**Mean nearest-neighbour distance, maximum zone-centre phonon frequency without LO shift and minimum optical phonon frequency: values for crystals that contain nickel**

This table collects calculated mean nearest-neighbour distance, maximum zone-centre phonon frequency without LO shift and minimum optical phonon frequency for 13 crystals that contain nickel. All values come from PBE calculations carried out in the unnamed plane-wave code.

```
crystal               mean nearest-neighbour distance (Å)  max. phonon at Γ, no LO shift (cm⁻¹)  min. optical phonon at Γ (cm⁻¹)
Ni3Sn2Sb2 (C2/m)                                     2.60                                221.74                               85
NiPtSiGe (P2_1/m)                                    2.39                                357.90                               85
Ni2Pt (I4/mmm)                                       2.53                                245.87                              133
NiSnC (half-Heusler)                                 2.42                                236.87                             -177
In4NiAg (I422)                                       2.86                                184.83                               52
NiPd2IrGe2 (P2_1/m)                                  2.42                                272.41                               65
Ni8Si7Ge (Pm)                                        2.30                                393.36                               97
NiCu2 (I4/mmm)                                       2.52                                242.90                              154
MnAlNiSi (F-43m)                                     2.46                                348.11                              237
Ni2SiGe (P2_1/m)                                     2.32                                372.44                              119
HfNi2 (cubic Laves)                                  2.59                                341.53                               85
NiIrSi2 (Pmc2_1)                                     2.35                                419.97                              114
Co4NiSi10 (C2/m)                                     2.31                                385.16                              124
```

Of the crystals listed, In4NiAg has the largest mean nearest-neighbour distance, at 2.86 Å, and Ni8Si7Ge the smallest, at 2.30 Å. As a rule, though not without exceptions, the crystals whose maximum zone-centre phonon frequency without LO shift is higher have the smaller mean nearest-neighbour distance. Compared with NiSnC, HfNi2 has the higher maximum zone-centre phonon frequency without LO shift (341.53 cm⁻¹ against 236.87 cm⁻¹) and yet the larger mean nearest-neighbour distance (2.59 Å against 2.42 Å). A further exception is found in NiIrSi2 and Co4NiSi10. Although the maximum zone-centre phonon frequency without LO shift of NiIrSi2 is higher, at 419.97 cm⁻¹ compared with 385.16 cm⁻¹, its mean nearest-neighbour distance (2.35 Å) is larger than that of Co4NiSi10 (2.31 Å). In the table of phonon frequencies, a negative value denotes an imaginary frequency, which indicates that the structure is not stable in this form.